### Crystals of space group R3 that contain oxygen: lattice parameter c, density, elastic constant C12 and elastic constant C13

Values of lattice parameter c, density, elastic constant C12 and elastic constant C13 for 16 crystals of space group R3 that contain oxygen are given below. They were calculated with UPET at the PET-MAD-S 1.6 level.

| crystal | c (Å) | density (g/cm³) | C12 (GPa) | C13 (GPa) |
|---|---|---|---|---|
| NaLiVBiO6 | 14.7895 | 5.4 | 84.8 | 6.9 |
| Na2VBiO6 | 15.4622 | 5.3 | 92.1 | 30.7 |
| Na2TaVO6 | 13.3947 | 5.6 | 88.0 | 64.0 |
| NaLiTaVO6 | 13.5800 | 5.6 | 82.2 | 70.6 |
| Li2ZrWO6 | 13.9153 | 6.0 | 53.0 | 76.1 |
| GaInO3 | 14.0055 | 6.7 | 140.7 | 78.4 |
| LuGaO3 | 14.0092 | 8.2 | 126.2 | 78.8 |
| MgCdPb2O6 | 14.6120 | 8.2 | 126.2 | 80.1 |
| Cd2WGeO6 | 14.5119 | 7.5 | 183.1 | 80.8 |
| Li2NbBiO6 | 14.0290 | 6.2 | 56.0 | 81.7 |
| MgCdGe2O6 | 14.2576 | 6.0 | 150.6 | 84.7 |
| ScGaO3 | 13.8977 | 4.9 | 138.9 | 84.8 |
| GaIn2BiO6 | 14.3144 | 8.0 | 144.6 | 91.9 |
| YGaIn2O6 | 14.3441 | 6.6 | 155.2 | 104.8 |
| Cd2SiGeO6 | 14.9519 | 6.5 | 156.3 | 107.5 |
| LuGaIn2O6 | 14.3233 | 7.9 | 160.2 | 113.8 |

The elastic constant C12 and the elastic constant C13 tend to increase together in this table. The tendency does not hold for Na2VBiO6 and Li2NbBiO6. Here Na2VBiO6 has the higher elastic constant C12, 92.1 GPa against 56.0 GPa, but a lower elastic constant C13, 30.7 GPa against 81.7 GPa. The same happens for Cd2WGeO6 and GaIn2BiO6. Of the two, Cd2WGeO6 has the higher elastic constant C12 (183.1 GPa vs. 144.6 GPa). Its elastic constant C13 is still lower (80.8 GPa vs. 91.9 GPa). Not all of these crystals are known to be makeable. The calculations do not settle this, and some exist only on paper.